Calculations with optB86b-vdW, performed in VASP, provide the Fermi velocity and volume per atom of the 10 crystals that contain gallium gathered in the following table.

| crystal | structure | mean Fermi velocity (×10⁵ m/s) | volume per atom (Å³) |
|---|---|---|---|
| Cr2GaCo | Heusler | 1.8 | 12.4 |
| Nb2GaC | R-3m | 4.8 | 14.5 |
| LiGa | Fd-3m | 5.4 | 15.0 |
| AlGaCo | half-Heusler | 5.6 | 14.8 |
| Hf2GaC | R-3m | 6.1 | 16.0 |
| GaGe | zinc blende | 7.4 | 23.6 |
| ZnGa2Ni | P-3m1 | 7.8 | 16.0 |
| GaAg3 | P-3m1 | 10.7 | 17.0 |
| AlGaCu | half-Heusler | 11.6 | 15.9 |
| GaPb | CsCl type | 13.5 | 25.2 |

At one end of the range stands GaPb, with a Fermi velocity of 13.5 ×10⁵ m/s, and at the other Cr2GaCo, with 1.8 ×10⁵ m/s. On the whole, the volume per atom is larger where the Fermi velocity is higher, although the trend is not strict. Not every pair follows this pattern. Although AlGaCu has a higher Fermi velocity than GaGe, 11.6 ×10⁵ m/s versus 7.4 ×10⁵ m/s, its volume per atom of 15.9 Å³ is smaller than that of GaGe, which is 23.6 Å³.